### Overview of crystals that contain sulfur with calculated density, mean nearest-neighbour distance and formation energy

This table gives calculated values, not measured ones: the density, mean nearest-neighbour distance and formation energy of 13 crystals that contain sulfur, obtained with PBEsol in the unnamed plane-wave code. Calculations of this kind do not show whether all of these crystals can be made, and some of them exist only on paper.

```json
[
  {"crystal": "PtS2", "structure": "Pa-3", "density (g/cm³)": 8.746, "mean nearest-neighbour distance (Å)": 2.39, "formation energy (eV/atom)": -0.2232},
  {"crystal": "InAuS2", "structure": "I-42d", "density (g/cm³)": 6.613, "mean nearest-neighbour distance (Å)": 2.48, "formation energy (eV/atom)": -0.2968},
  {"crystal": "CoS", "structure": "NiAs type", "density (g/cm³)": 6.354, "mean nearest-neighbour distance (Å)": 2.28, "formation energy (eV/atom)": -0.4251},
  {"crystal": "Zn2CdHg3Se3S3", "structure": "P31m", "density (g/cm³)": 6.601, "mean nearest-neighbour distance (Å)": 2.44, "formation energy (eV/atom)": -0.4281},
  {"crystal": "In4SeS3", "structure": "Pm-3m", "density (g/cm³)": 5.836, "mean nearest-neighbour distance (Å)": 2.83, "formation energy (eV/atom)": -0.4432},
  {"crystal": "Sn3PbSeS3", "structure": "P4/mmm", "density (g/cm³)": 6.160, "mean nearest-neighbour distance (Å)": 2.92, "formation energy (eV/atom)": -0.4618},
  {"crystal": "MgCdHg3S5", "structure": "Imm2", "density (g/cm³)": 6.061, "mean nearest-neighbour distance (Å)": 2.51, "formation energy (eV/atom)": -0.5286},
  {"crystal": "TiNiBi2S6", "structure": "R3", "density (g/cm³)": 5.854, "mean nearest-neighbour distance (Å)": 2.43, "formation energy (eV/atom)": -0.5764},
  {"crystal": "Cd4Se3S", "structure": "P3m1", "density (g/cm³)": 5.475, "mean nearest-neighbour distance (Å)": 2.59, "formation energy (eV/atom)": -0.5817},
  {"crystal": "Cd8Se3S5", "structure": "P3m1", "density (g/cm³)": 5.187, "mean nearest-neighbour distance (Å)": 2.55, "formation energy (eV/atom)": -0.6094},
  {"crystal": "Sr2MgReS6", "structure": "I4/m", "density (g/cm³)": 4.582, "mean nearest-neighbour distance (Å)": 2.48, "formation energy (eV/atom)": -1.1222},
  {"crystal": "Mg4TeSe2S", "structure": "Pm", "density (g/cm³)": 3.217, "mean nearest-neighbour distance (Å)": 2.54, "formation energy (eV/atom)": -1.1555},
  {"crystal": "NaTaSO2", "structure": "P4/mmm", "density (g/cm³)": 5.863, "mean nearest-neighbour distance (Å)": 2.22, "formation energy (eV/atom)": -2.0899}
]
```

The density ranges from 3.217 g/cm³ for Mg4TeSe2S to 8.746 g/cm³ for PtS2. A higher density tends to go with a higher formation energy in this table. The tendency does not hold between NaTaSO2 and Cd4Se3S: the density is 5.863 g/cm³ for NaTaSO2 and 5.475 g/cm³ for Cd4Se3S, but the formation energy is −2.0899 eV/atom for NaTaSO2 and −0.5817 eV/atom for Cd4Se3S, so NaTaSO2 has the lower formation energy. Likewise, MgCdHg3S5 reaches a higher density than In4SeS3, 6.061 g/cm³ compared with 5.836 g/cm³, while its formation energy is lower, with −0.5286 eV/atom for MgCdHg3S5 and −0.4432 eV/atom for In4SeS3.